Calculated substitution energy and density of states near the Fermi level for gallium-doped crystals

The table below lists the substitution energy and density of states near the Fermi level of 9 gallium-doped crystals. All values were calculated with PBEsol in VASP.

| crystal | crystal structure | defect | substitution energy (eV) | DOS within 0.4 eV of the Fermi level (states/eV per atom) |
|---|---|---|---|---|
| Mg2CdSnSe4 | P4/mmm | Ga-doped, cell of 32 atoms | 0.29 | 0.13 |
| Ni3S4 | Fd-3m | Ga-doped, cell of 28 atoms | -0.01 | 0.56 |
| TiTaAl4 | Amm2 | Ga-doped, cell of 36 atoms | -0.07 | 0.43 |
| Li2InPd | F-43m | Ga-doped, cell of 32 atoms | -0.14 | 0.37 |
| ZrNi4Sn | F-43m | Ga-doped, cell of 24 atoms | -0.19 | 0.87 |
| BeGeAs2 | R3m | Ga-doped, cell of 28 atoms | -0.28 | 0.13 |
| Pt4Si3Ge | Pm | Ga-doped, cell of 32 atoms | -0.29 | 0.25 |
| CdSnSb2 | R3m | Ga-doped, cell of 28 atoms | -0.32 | 0.22 |
| FeNi3 | I4/mmm | Ga-doped, cell of 32 atoms | -0.85 | 1.00 |

Of the crystals in the table, Ga-doped Mg2CdSnSe4 has the highest substitution energy, at 0.29 eV, and Ga-doped FeNi3 has the lowest substitution energy, at -0.85 eV. The substitution energy and the density of states near the Fermi level do not seem to be related in any clear way for these crystals. Each defect is treated as neutral, and its energy is calculated for atoms exchanged with the pure elements.